**Crystals of two elements and their calculated mean nearest-neighbour distance, density, effective hole mass and effective electron mass**

Calculated values of mean nearest-neighbour distance, density, effective hole mass and effective electron mass are given below for 6 crystals of two elements. All were obtained with revPBE+D3(BJ) using CP2K.

```
crystal,mean nearest-neighbour distance (Å),density (g/cm³),hole mass (mₑ),electron mass (mₑ)
SiO2 (rutile),1.77,4.25,1.30,0.488
Al2O3 (C2/m),1.79,3.64,3.77,0.388
AlN (wurtzite),1.87,3.35,0.68,0.327
As2Se3 (C2/m),2.54,5.83,0.20,0.180
ZnTe (zinc blende),2.63,5.75,0.20,0.096
CaSe (rock salt),2.93,3.92,0.40,0.362
```

Where the effective hole mass is larger, the effective electron mass is, as a rule, larger too. An exception is formed by Al2O3 and SiO2: the effective hole mass of Al2O3 (3.77 mₑ) is larger than that of SiO2 (1.30 mₑ), yet its effective electron mass (0.388 mₑ) is smaller than that of SiO2 (0.488 mₑ). The effective electron mass ranges from 0.096 mₑ for ZnTe to 0.488 mₑ for SiO2.